# Crystals that contain oxygen: band gaps

I ran WC calculations in GPAW for 12 crystals that contain oxygen, and the table collects the resulting band gaps. The structures themselves come from an earlier relaxation with PBE. Unlike the other values, the mean atomic mass comes straight from the chemical formula.

```
crystal    structure  mean atomic mass (u)  band gap (eV)
YCd4BiO4      P4/mmm                 81.15          0.000
HfO2          P6_422                 70.16          4.652
LaCuO2          R-3m                 58.61          2.459
CeO2        fluorite                 57.37          1.845
Sr2HfRuO6     P4/mmm                 55.08          0.000
W2MoO9          Cmmm                 50.64          0.269
LaAl2BiO6     P4/mmm                 49.78          2.814
Sr2HfTiO6       I4/m                 49.76          2.628
LiTaO3           R3c                 47.18          3.646
ZrHfGe2O8         Pm                 45.25          1.546
V2Zn2O7         C2/m                 31.33          2.187
Cu2H2SO           Pm                 29.53          0.000
```

I looked for a link between the mean atomic mass and the band gap in these crystals and did not find a clear one. I find W2MoO9 and Sr2HfTiO6 close in mean atomic mass (50.64 u and 49.76 u) but well apart in band gap (0.269 eV and 2.628 eV).